### Table of density, lattice parameter a and Fermi velocity for crystals with the rock-salt structure that contain sulfur

For 7 crystals with the rock-salt structure that contain sulfur, the density, lattice parameter a and Fermi velocity were calculated with r2SCAN+rVV10 using VASP and are given below.

```
crystal  density (g/cm³)  a (Å)  mean Fermi velocity (×10⁵ m/s)
LaS                 5.63   5.87                             7.3
HgS                 9.27   5.50                             5.3
ZrS                 5.78   5.21                             8.0
ScS                 3.63   5.20                             7.6
GaS                 4.82   5.20                             8.9
FeS                 4.73   4.98                             2.2
HS                  2.86   4.25                             9.1
```

In most cases, the density is higher where the lattice parameter a is larger. The tendency is not followed by LaS and HgS. Although the lattice parameter a of LaS is larger (5.87 Å against 5.50 Å), its density is lower than that of HgS (5.63 g/cm³ against 9.27 g/cm³). With 9.27 g/cm³, the density of HgS is the highest in the table. That of HS, 2.86 g/cm³, is the lowest.